Here, 8 point defects in crystals that contain gallium are listed with their maximum shift of a host atom and outward shift of the neighbours. Each value was computed with CHGNet 0.3.0+D3(BJ) in the chgnet package.

```
crystal	crystal structure	defect	max. shift of a host atom (Å)	mean outward shift of neighbours (Å)
GaIn3TeSe3	P3m1	In vacancy (site 2 of 3), cell of 31 atoms	1.6	-0.723
GaIn2As3	Imm2	In vacancy, cell of 29 atoms	0.7	-0.502
Ga2In2Se3S	R3m	Ga vacancy (next to 1 In and 3 S), cell of 31 atoms	0.6	-0.355
GaIn3As4	Amm2	Ga vacancy, cell of 31 atoms	0.5	-0.432
Al2Ga3In3N8	P3m1	Ga vacancy (site 3 of 3), cell of 47 atoms	0.3	0.238
Al2Ga4P3N3	P3m1	Ga-on-P antisite (site 2 of 3), cell of 36 atoms	0.2	0.084
AlGa4P5	Imm2	P vacancy (next to 2 Al and 2 Ga), cell of 29 atoms	0.1	-0.070
Ga5P4N	R3m	P vacancy (site 3 of 4), cell of 29 atoms	0.1	-0.056
```

The 5 crystals that contain indium have a mean maximum shift of a host atom of 0.7 Å. The other crystals have a mean maximum shift of a host atom of 0.1 Å. Crystals with a larger maximum shift of a host atom tend to have a smaller outward shift of the neighbours. This is a general trend and not a strict rule. Comparing the Ga vacancy in Al2Ga3In3N8 and the P vacancy in AlGa4P5 shows an exception. The maximum shift of a host atom is larger for the Ga vacancy in Al2Ga3In3N8 (0.3 Å) than for the P vacancy in AlGa4P5 (0.1 Å). The outward shift of the neighbours, however, is larger for the Ga vacancy in Al2Ga3In3N8 (0.238 Å) than for the P vacancy in AlGa4P5 (-0.070 Å).